Using GPAW with PW91, we calculated the mean nearest-neighbour distance, effective hole mass and density of 6 crystals of space group Amm2. Here are the numbers. The mean atomic mass is not a calculated result. It follows directly from the formula.

```
crystal    mean nearest-neighbour distance (Å)  hole mass (mₑ)  mean atomic mass (u)  density (g/cm³)
AlGa3P4                                 2.3895            0.23                  45.0            3.535
Al4As3P                                 2.4354            0.25                  45.5            3.310
Zn3CdO4                                 2.0028            0.25                  46.6            5.571
HfTiGe2O6                               1.9158            0.82                  46.8            5.746
HfTiSn2O6                               1.9802            0.54                  56.0            6.677
HfTiPb2O6                               2.0278            0.56                  73.7            8.757
```

- The highest density in the table belongs to HfTiPb2O6 (8.757 g/cm³), and the lowest to Al4As3P (3.310 g/cm³).
- As a rule of thumb for this table, the higher the mean atomic mass, the higher the density, although the trend is not strict.
- For Al4As3P against AlGa3P4 it works the other way: the higher mean atomic mass belongs to Al4As3P (45.5 u against 45.0 u), but the density of Al4As3P is lower (3.310 g/cm³ against 3.535 g/cm³).
- The lower density of Al4As3P comes from the space its atoms take up. Its volume per atom is 22.805 Å³, against 21.143 Å³ for AlGa3P4, which more than offsets the heavier atoms.
- We can follow one group of the periodic table in the series HfTiGe2O6 5.746 g/cm³, HfTiSn2O6 6.677 g/cm³, HfTiPb2O6 8.757 g/cm³. With each step down, the density rises.
- If we take only the 3 crystals that contain titanium, the mean density is 7.060 g/cm³. For the rest it is 4.139 g/cm³.